### Table of degree of spin polarisation near the Fermi level and maximum atomic spin moment for crystals of space group P4/nmm

For 6 crystals of space group P4/nmm, the table gives the degree of spin polarisation near the Fermi level and maximum atomic spin moment as calculated with WC in FLEUR MaX-R8.1. All structures used here had first been relaxed with PBEsol.

```json
[
  {"crystal": "CoPdGe", "degree of spin polarisation (%)": 55.74, "max. spin moment of an atom (μB)": 0.485},
  {"crystal": "CoRu", "degree of spin polarisation (%)": 12.00, "max. spin moment of an atom (μB)": 1.235},
  {"crystal": "MnAlGe", "degree of spin polarisation (%)": 47.78, "max. spin moment of an atom (μB)": 1.752},
  {"crystal": "Fe2As", "degree of spin polarisation (%)": 73.04, "max. spin moment of an atom (μB)": 2.228},
  {"crystal": "SmSbTe", "degree of spin polarisation (%)": 81.96, "max. spin moment of an atom (μB)": 5.455},
  {"crystal": "TbCuAs2", "degree of spin polarisation (%)": 88.15, "max. spin moment of an atom (μB)": 5.920}
]
```

A higher degree of spin polarisation near the Fermi level is, for the most part, accompanied by a larger maximum atomic spin moment. CoPdGe and CoRu depart from this pattern. The degree of spin polarisation near the Fermi level is higher for CoPdGe (55.74 %) than for CoRu (12.00 %), yet the maximum atomic spin moment of CoPdGe, at 0.485 μB, is smaller than the 1.235 μB found for CoRu. No crystal here exceeds TbCuAs2 in degree of spin polarisation near the Fermi level, and none falls below CoRu.